We calculated the volume per atom, elastic constant C13, longitudinal speed of sound and elastic constant C11 for 17 crystals that contain nickel and collected the results in the table below. The method was PET-OMat-S, and the program was UPET.

| crystal | volume per atom (Å³) | C13 (GPa) | longitudinal speed of sound (km/s) | C11 (GPa) |
|---|---|---|---|---|
| In2NiAg (Heusler) | 18.095 | 73.3 | 3.33 | 103.94 |
| Ni3Au5Sn8 (P-3m1) | 21.033 | 62.6 | 3.39 | 106.50 |
| InNi3AgBi (P3m1) | 16.010 | 72.6 | 3.64 | 153.24 |
| NiCuSnBi (P3m1) | 19.484 | 60.1 | 3.68 | 125.51 |
| InNi3Bi (P-6m2) | 16.698 | 54.3 | 4.03 | 166.77 |
| CoNi2Pt3 (P4/mmm) | 13.364 | 149.6 | 4.46 | 349.12 |
| NiPtSi (I-4m2) | 14.143 | 165.2 | 4.63 | 247.86 |
| Co2NiPt (I4/mmm) | 12.163 | 113.0 | 4.80 | 250.78 |
| NbNiCu2 (F-43m) | 13.206 | 168.0 | 4.83 | 246.86 |
| CoNi2Pd (R3m) | 12.115 | 102.2 | 5.52 | 320.01 |
| FeNi2 (P-6m2) | 11.066 | 82.2 | 5.55 | 275.90 |
| Co2Ni9Pt (P4/mmm) | 11.246 | 161.1 | 5.56 | 273.46 |
| Co2Ni3Ru3 (P-4m2) | 11.974 | 159.1 | 5.75 | 285.12 |
| Al3NiIrRu (P3m1) | 13.123 | 113.9 | 5.85 | 330.71 |
| NiRuSi4 (R-3m) | 14.340 | 124.0 | 6.06 | 185.25 |
| Al4Ni3Ru (P4/mmm) | 12.432 | 134.0 | 6.68 | 253.29 |
| VCoNiSi3 (R3m) | 13.217 | 111.6 | 6.90 | 258.09 |

Next we compared the elastic constant C11 with the volume per atom. Crystals with a higher elastic constant C11 mostly had a smaller volume per atom, though not in every case. The trend did not hold for every pair. CoNi2Pt3 had the higher elastic constant C11 (349.12 GPa against 250.78 GPa), yet its volume per atom (13.364 Å³) was larger than that of Co2NiPt (12.163 Å³).